Shown below are 8 films with (001) faces with their minimum direct gap, surface energy, ionisation energy and mean nearest-neighbour distance. All values were calculated with PBEsol using Quantum ESPRESSO.

\begin{tabular}{lrrrrrr}
\hline
crystal & crystal structure & film & minimum direct gap (eV) & surface energy (J/m²) & ionisation energy (eV) & mean nearest-neighbour distance (Å) \\
\hline
AlN(001) & rock salt & 14.2 Å & 3.43 & 1.6 & 4.8 & 2.014 \\
TiSiO4(001) & P2/c & 8.9 Å & 1.94 & 1.3 & 6.0 & 1.798 \\
ZrO2(001) & I4\_1/amd & 13.3 Å & 3.26 & 1.2 & 6.0 & 2.066 \\
ZrTiO4(001) & C2/m & 19.4 Å & 3.00 & 1.2 & 8.3 & 1.900 \\
NbAlO4(001) & C2/m & 12.3 Å & 3.40 & 0.8 & 6.9 & 1.864 \\
SnS2(001) & Fd-3m & 7.8 Å & 1.01 & 0.4 & 6.0 & 2.516 \\
CdS2(001) & Pa-3 & 12.6 Å & 1.42 & 0.3 & 5.0 & 2.266 \\
KF(001) & rock salt & 5.3 Å & 5.17 & 0.2 & 6.0 & 2.594 \\
\hline
\end{tabular}

Among these crystals, the mean nearest-neighbour distance is largest for KF(001) and smallest for TiSiO4(001), at 2.594 Å and 1.798 Å respectively. There is a tendency for the mean nearest-neighbour distance to be smaller where the surface energy is higher. The trend does not hold everywhere. Compared with NbAlO4(001), AlN(001) has a higher surface energy (1.6 J/m² against 0.8 J/m²), but its mean nearest-neighbour distance is larger (2.014 Å against 1.864 Å).